The table below contains 16 sheets that contain tellurium, together with their mean nearest-neighbour distance and density of states near the Fermi level as calculated in VASP with rev-vdW-DF2.

\begin{tabular}{lrrr}
\hline
crystal & form & mean nearest-neighbour distance (Å) & DOS within 0.2 eV of the Fermi level (states/eV per atom) \\
\hline
Hf3Te2Se2S2 & 2 layers & 2.6312 & 0.2 \\
Cd2Sn2TeS3 & single layer & 2.6982 & 0.2 \\
B2TeC & 4 layers & 1.7936 & 0.2 \\
Sc2GeTe2Se2 & single layer & 2.7203 & 0.3 \\
Ga2TeSe2 & 2 layers & 2.6126 & 0.3 \\
TaPtTe5 & single layer & 2.7398 & 0.3 \\
PtTeSe & 4 layers & 2.6184 & 0.3 \\
ZrPtTe2S2 & single layer & 2.5483 & 0.3 \\
HgSnTeSe & single layer & 2.8988 & 0.3 \\
TiCrTe4 & single layer & 2.7125 & 0.4 \\
GaGeSbTe4 & single layer & 2.9067 & 0.4 \\
ZnSiTe3 & 3 layers & 2.7373 & 0.5 \\
MnNiTe2 & 4 layers & 2.5587 & 0.5 \\
PtTe & 4 layers & 2.6220 & 0.5 \\
Cu2TeS & 4 layers & 2.3833 & 0.7 \\
NbWTe2S2 & single layer & 2.5339 & 0.8 \\
\hline
\end{tabular}

Knowing the mean nearest-neighbour distance of a crystal in this table gives no clear indication of its density of states near the Fermi level. For Hf3Te2Se2S2 and PtTe, the mean nearest-neighbour distance is nearly equal (2.6312 Å and 2.6220 Å), while the density of states near the Fermi level differs markedly (0.2 states/eV per atom and 0.5 states/eV per atom).